# Results for crystals that contain antimony: minimum direct gap and formation energy

This table holds calculated minimum direct gap and formation energy for 15 crystals that contain antimony. The calculations used r2SCAN and were run in VASP. The atomic mass column is taken from the formula. It was not calculated.

| crystal | minimum direct gap (eV) | mean atomic mass (u) | formation energy (eV/atom) |
|---|---|---|---|
| AlSbAsP (P3m1) | 0.77 | 63.7 | -0.164 |
| B8SbAsP6 (Amm2) | 1.35 | 29.3 | -0.292 |
| ScAg2SbS4 (P2/m) | 1.26 | 63.8 | -0.801 |
| Al3Ga2In2Sb7 (I-4m2) | 0.81 | 93.0 | -0.234 |
| Cd4Sb6ICl (C2) | 1.45 | 111.9 | -0.328 |
| Ga4SbAs5 (I-4) | 0.68 | 77.5 | -0.211 |
| RbMgSb (P4/nmm) | 1.53 | 77.2 | -0.731 |
| SiSb2O7 (P6_3/m) | 2.58 | 38.4 | -1.684 |
| Cs2Mg2SbP (P4mm) | 1.37 | 77.9 | -0.729 |
| Cs2AgSbBr6 (Fm-3m) | 2.21 | 97.5 | -1.360 |
| AlIn3Sb2As2 (C2) | 0.49 | 95.6 | -0.335 |
| Na2AgSbBr6 (Fm-3m) | 2.20 | 75.5 | -1.036 |
| Al4GaSb5 (R3m) | 0.99 | 78.6 | -0.250 |
| Al3Ga2Sb5 (R3m) | 0.89 | 82.9 | -0.244 |
| K2Mg2SbP (P4mm) | 1.68 | 46.6 | -0.744 |

Where the formation energy is higher, the minimum direct gap is mostly smaller. The tendency does not hold for Al3Ga2Sb5 and AlIn3Sb2As2. Here Al3Ga2Sb5 has the higher formation energy, -0.244 eV/atom against -0.335 eV/atom, but a larger minimum direct gap, 0.89 eV against 0.49 eV. The same happens for Cd4Sb6ICl and ScAg2SbS4. Of the two, Cd4Sb6ICl has the higher formation energy (-0.328 eV/atom vs. -0.801 eV/atom). Its minimum direct gap is still larger (1.45 eV vs. 1.26 eV). The mean formation energy is -1.066 eV/atom for crystals that contain silver, of which there are 3. For the rest it is -0.495 eV/atom. For AlSbAsP the formation energy is -0.164 eV/atom, the highest value here. For SiSb2O7 it is -1.684 eV/atom, the lowest value.